We use UPET 0.3.1 with PET-OMat-S to calculate the minimum optical phonon frequency and elastic constant C11 of 13 crystals of space group I4/m. The table shows the results.

\begin{tabular}{lrr}
\hline
crystal & min. optical phonon at Γ (cm⁻¹) & C11 (GPa) \\
\hline
Nb5CN4 & 107.60 & 490.3 \\
ZrTi4N5 & 166.44 & 474.9 \\
Sc4GaN5 & 60.50 & 342.3 \\
Co4NiSi10 & 159.55 & 235.3 \\
Co4Rh & 155.55 & 233.5 \\
Fe4W & 154.39 & 219.3 \\
Cu4W & 128.83 & 211.1 \\
Cu4Pd & 139.61 & 201.4 \\
Y4ScAs5 & 97.74 & 159.2 \\
Li4MoO4 & 181.45 & 122.1 \\
Li4WO4 & 188.03 & 120.2 \\
Ba2CuTeSe6 & -55.10 & 75.7 \\
Li4GaH4 & 162.65 & 66.2 \\
\hline
\end{tabular}

For this set of crystals, knowing the minimum optical phonon frequency tells us little about the elastic constant C11. The highest minimum optical phonon frequency we find is that of Li4WO4, 188.03 cm⁻¹, and the lowest minimum optical phonon frequency is that of Ba2CuTeSe6, -55.10 cm⁻¹. A minus sign in front of a phonon frequency in this table marks an imaginary frequency, and this means the structure is not stable in this form.